**Calculated lattice parameter c and mean nearest-neighbour distance for crystals of space group P-31m that contain carbon**

This brief covers 6 crystals of space group P-31m that contain carbon. Their lattice parameter c and mean nearest-neighbour distance were calculated with r2SCAN, run in VASP 6.6.1. The mean atomic mass is fixed by the formula and does not depend on the calculations.

```
crystal   c (Å)  mean atomic mass (u)  mean nearest-neighbour distance (Å)
W2C      4.7482                 126.6                               2.1032
Nb6CN2   4.9717                  66.4                               2.1693
Nb6C5N   5.3704                  52.6                               2.2273
Nb6C5S   5.5786                  54.1                               2.2455
Nb6PC5   5.4789                  54.0                               2.2503
Nb6AsC5  5.5085                  57.7                               2.2574
```

- Values of lattice parameter c range from 4.7482 Å for W2C to 5.5786 Å for Nb6C5S.
- Where the mean nearest-neighbour distance is larger, the lattice parameter c is mostly larger too.
- Compare Nb6PC5 with Nb6C5S: the mean nearest-neighbour distance is 2.2503 Å against 2.2455 Å, so larger for Nb6PC5, while the lattice parameter c of Nb6PC5 is smaller, 5.4789 Å against 5.5786 Å.